**The density of states near the Fermi level and lattice parameter c of crystals of space group P6/mmm that contain boron**

Calculations with WC in GPAW provide the density of states near the Fermi level and lattice parameter c of 9 crystals of space group P6/mmm that contain boron, which are set out in the table below.

| crystal | DOS within 0.2 eV of the Fermi level (states/eV per atom) | c (Å) |
|---|---|---|
| YB2 | 0.3 | 3.82 |
| ScB2 | 0.3 | 3.49 |
| HfB2 | 0.1 | 3.47 |
| TaB2 | 0.3 | 3.30 |
| MoB2 | 0.5 | 3.30 |
| NbB2 | 0.3 | 3.29 |
| VB2 | 0.4 | 3.01 |
| CrB2 | 0.8 | 2.98 |
| FeB2 | 0.8 | 2.72 |

Of all the crystals listed, YB2 shows the largest lattice parameter c (3.82 Å), while the smallest lattice parameter c belongs to FeB2 (2.72 Å). In most cases, a crystal whose lattice parameter c is larger than that of another has the lower density of states near the Fermi level of the two, though some pairs depart from this pattern. The comparison between YB2 and HfB2 does not fit this picture. The lattice parameter c of YB2 is 3.82 Å, larger than the 3.47 Å of HfB2, but the density of states near the Fermi level of YB2 is higher, at 0.3 states/eV per atom compared with 0.1 states/eV per atom. A steady rise in the lattice parameter c is found along VB2 3.01 Å, NbB2 3.29 Å, TaB2 3.30 Å, where one element is exchanged for the next one down its group.